The table lists the band gap, ionisation energy and electron affinity of 9 films that contain sulfur, calculated with PBE in VASP.

| crystal | crystal structure | film | band gap (eV) | ionisation energy (eV) | electron affinity (eV) |
|---|---|---|---|---|---|
| Rh4Ir2S9(0001) | – | 8 Å, Ir at the surface | 0.15 | 5.26 | 5.11 |
| TiS2(110) | Pca2_1 | 12.7 Å | 0.57 | 5.48 | 4.92 |
| Al2Rh4S9(0001) | – | 8 Å, Al at the surface | 0.84 | 6.06 | 5.22 |
| In2Rh4S9(0001) | – | 8 Å, In at the surface | 1.01 | 5.31 | 4.30 |
| Pb3SeS2(110) | I4/mmm | 12.2 Å | 1.15 | 4.49 | 3.34 |
| Cd2Hg2SeS3(11-20) | P3m1 | 8.5 Å | 1.25 | 5.84 | 4.59 |
| NaBiSeS(11-20) | R3m | 8.3 Å | 1.75 | 4.87 | 3.12 |
| Na2S(010) | Pnma | 8.6 Å | 1.88 | 3.98 | 2.10 |
| Na2SO4(001) | Fddd | 6.2 Å | 4.58 | 6.99 | 2.42 |

The band gap ranges from 0.15 eV for Rh4Ir2S9(0001) to 4.58 eV for Na2SO4(001). As a rule, a larger electron affinity goes with a smaller band gap, though not in every case.

The tendency does not hold for Al2Rh4S9(0001) and Rh4Ir2S9(0001). The electron affinity of Al2Rh4S9(0001), 5.22 eV, is larger than that of Rh4Ir2S9(0001), 5.11 eV, but its band gap, 0.84 eV, is larger than the 0.15 eV of Rh4Ir2S9(0001). The mean band gap is 2.74 eV for the 3 crystals that contain sodium and 0.83 eV for all others.